Using r2SCAN+D3(BJ) as implemented in VASP, the band gap and density were computed for 16 crystals that contain phosphorus. The table summarizes these values.

```
crystal     structure  band gap (eV)  density (g/cm³)
SiP              R-3m          0.658              2.4
Mg2PBr            R3m          0.837              2.5
Mg3AsP           Pmm2          1.622              2.7
Al2PN          Pmc2_1          1.014              2.8
Al5InP6          C222          1.923              2.9
AsP2H5O10         P-1          5.052              3.0
InB3PN3          Pmm2          0.456              3.7
AlGa3P4         P-4m2          1.858              3.7
PI5            P4/nmm          0.000              4.6
Ga2PN            P3m1          0.000              5.3
GaIn2As2P       I-4m2          0.588              5.3
Ga3Sb2P          Imm2          0.531              5.3
In3SbAsP           Cm          0.180              5.4
Ga2In2Sb3P       Amm2          0.000              5.5
PbP             P-3m1          0.000              8.3
Bi8PSe3          P3m1          0.000              9.0
```

In general, the density is lower where the band gap is larger, with some exceptions. A case that does not fit is that of AsP2H5O10 and SiP. The band gap is 5.052 eV for AsP2H5O10 and 0.658 eV for SiP, and the density is 3.0 g/cm³ and 2.4 g/cm³, so the crystal with the larger band gap here has the higher density.